Substitution energy, change in volume per atom and distance to the site's neighbours of point defects in crystals that contain nitrogen

The following table gathers the substitution energy, change in volume per atom and distance to the site's neighbours of 17 point defects in crystals that contain nitrogen. All values come from calculations with SevenNet-0, carried out in SevenNet 0.13.0.

```
crystal	crystal structure	defect	substitution energy (eV)	change in volume (%)	mean distance to neighbours (Å)
Al2GaN3	Cm	Ti-doped, cell of 36 atoms	-1.71	0.75	1.9442
Zr3HfN4	P-6m2	O-doped, cell of 32 atoms	-1.52	-0.05	2.3391
AlIn4Sb3N2	R3m	Se-doped, cell of 30 atoms	-1.47	2.23	2.7912
Hf4CN3	R-3m	O-doped, cell of 32 atoms	-1.21	0.10	2.3522
Nb5C2N3	Cm	Ti-doped, cell of 30 atoms	-0.98	-0.69	2.2280
InN	zinc blende	Mg-doped, cell of 32 atoms	-0.62	-0.30	2.1157
Al2In2PN3	Pmm2	Mg-doped, cell of 32 atoms	0.38	0.84	2.1094
ZrHf3N4	P4/mmm	B-doped, cell of 32 atoms	1.61	1.40	2.2905
Si2N2O	Cmc2_1	F-doped, cell of 30 atoms	1.70	1.01	1.8424
Ti6C5N	C2/m	As-doped, cell of 36 atoms	2.04	3.14	2.3871
Ge3N4	I-43d	C-doped, cell of 28 atoms	2.42	0.93	1.8974
Si3Ge3N8	P-6	Sb-doped, cell of 28 atoms	2.52	2.62	2.0066
AlN	P6_3/mmc	C-doped, cell of 32 atoms	3.44	0.49	1.9819
ZrHfCN	P3m1	Na-doped, cell of 36 atoms	3.87	0.73	2.4487
Zr2Hf2N3	R3m	W-doped, cell of 28 atoms	4.33	-0.59	2.2409
Hf3Ti3C2N4	Cm	Sn-doped, cell of 36 atoms	5.33	1.69	2.3366
HfTi4N5	R-3m	Pb-doped, cell of 40 atoms	6.73	1.46	2.4075
```

In the table, Se-doped AlIn4Sb3N2 has the largest distance to the site's neighbours and F-doped Si2N2O the smallest, with values of 2.7912 Å and 1.8424 Å respectively. Comparing the change in volume per atom with the distance to the site's neighbours, we find no clear pattern connecting the two for these crystals. The 7 crystals that contain hafnium have a mean distance to the site's neighbours of 2.3451 Å, while the remaining ones average 2.1304 Å.

We treat the defects as neutral, with energies that refer to exchanging atoms with the pure elements.